# Results for crystals of space group Im-3: volume per atom and net spin moment per atom

For 13 crystals of space group Im-3, volume per atom and net spin moment per atom were calculated with PBE+U in VASP. The table sums up what came out. The mean atomic mass column is worked out from the formula and is not an output of the calculations.

```
crystal      volume per atom (Å³)  mean atomic mass (u)  net moment per atom (μB)
NaMn3Cr4O12                  10.3                 29.39                      1.10
MgMn3Cr4O12                  10.3                 29.45                      1.15
LiMn3Ni4O12                   9.9                 29.93                      0.70
NaMn7O12                     10.3                 29.98                      1.30
KMn7O12                      10.5                 30.78                      1.30
CaMn4Cu3O12                  10.1                 32.12                      0.74
RbMn7O12                     10.6                 33.10                      1.30
SrCr4Ni3O12                  10.2                 33.18                      0.10
BaMn3Ni4O12                  10.5                 36.45                      0.75
NaMn3Ru4O12                  10.8                 39.20                      0.30
CaMn3Sn4O12                  12.4                 43.59                      0.25
GdCo4P12                     14.0                 44.98                      0.47
SrNi3Sn4O12                  12.0                 46.53                      0.30
```

GdCo4P12 comes out on top for volume per atom with 14.0 Å³, while LiMn3Ni4O12 sits at the bottom with 9.9 Å³. Sorting by volume per atom mostly sorts by mean atomic mass as well: crystals with a larger volume per atom generally show a higher mean atomic mass. The trend breaks for NaMn3Cr4O12 and CaMn4Cu3O12. With 10.3 Å³ against 10.1 Å³, the volume per atom of NaMn3Cr4O12 is larger, while its mean atomic mass of 29.39 u is lower than the 32.12 u of CaMn4Cu3O12. Taking the 10 crystals that contain manganese as one group, their mean volume per atom is 10.6 Å³, while the rest of the table averages 12.1 Å³.